**Calculated substitution energy and distance to the site's neighbours for antimony-doped crystals**

All values in the following table come from LDA calculations in GPAW and give the substitution energy and distance to the site's neighbours of 7 antimony-doped crystals.

```
crystal  crystal structure                             defect  substitution energy (eV)  mean distance to neighbours (Å)
Ti4GeC3              P-43m         Sb-doped, cell of 32 atoms                     −0.04                            2.529
SiGe9                  R3m         Sb-doped, cell of 30 atoms                      0.86                            2.617
Si7Ge                  R3m         Sb-doped, cell of 32 atoms                      0.87                            2.537
SiGe                  P3m1         Sb-doped, cell of 36 atoms                      0.93                            2.576
Si2Ge                 P3m1         Sb-doped, cell of 36 atoms                      1.01                            2.553
WTe2                     –  Sb-doped, sheet, cell of 36 atoms                      3.13                            2.879
ZnS                    R3m         Sb-doped, cell of 24 atoms                      3.26                            2.495
```

Looking at the distance to the site's neighbours, the values span from 2.495 Å for Sb-doped ZnS to 2.879 Å for Sb-doped WTe2. The substitution energy does not follow the distance to the site's neighbours in any recognisable pattern across this set.

All defects here are neutral, and the energies are given for atoms exchanged with the pure elements.